Using VASP 6.6.1 with TM, we computed the formation energy, volume per atom, Fermi velocity and density for a set of 7 crystals that contain boron, listed in the table that follows.

| crystal | structure | formation energy (eV/atom) | volume per atom (Å³) | mean Fermi velocity (×10⁵ m/s) | density (g/cm³) |
|---|---|---|---|---|---|
| BP | WC type | 0.81 | 10.0 | 14.59 | 3.5 |
| BP | NiAs type | 0.70 | 9.9 | 10.60 | 3.5 |
| VWB2 | Amm2 | -0.74 | 9.7 | 4.73 | 11.0 |
| VCrB2 | Amm2 | -0.75 | 8.5 | 3.49 | 6.0 |
| VMoB2 | Amm2 | -0.78 | 9.6 | 4.49 | 7.3 |
| ScB2 | P6/mmm | -0.88 | 9.9 | 6.17 | 3.7 |
| TiVB2 | Amm2 | -0.92 | 9.7 | 3.73 | 5.2 |

There is a general tendency for a larger volume per atom to come with a higher Fermi velocity, with some exceptions. Not every crystal fits, though. VMoB2 has a Fermi velocity of 4.49 ×10⁵ m/s against 3.73 ×10⁵ m/s for TiVB2, but its volume per atom, at 9.6 Å³, is smaller than the 9.7 Å³ of TiVB2.

In the series VCrB2 3.49 ×10⁵ m/s, VMoB2 4.49 ×10⁵ m/s, VWB2 4.73 ×10⁵ m/s, only one element changes, moving down its group, and the Fermi velocity rises at every step. BP (WC type) stands out with the highest Fermi velocity in the table (14.59 ×10⁵ m/s), and VCrB2 has the lowest Fermi velocity (3.49 ×10⁵ m/s). For the 4 entries that contain vanadium, the mean Fermi velocity comes to 4.11 ×10⁵ m/s, while the remaining crystals average 10.45 ×10⁵ m/s.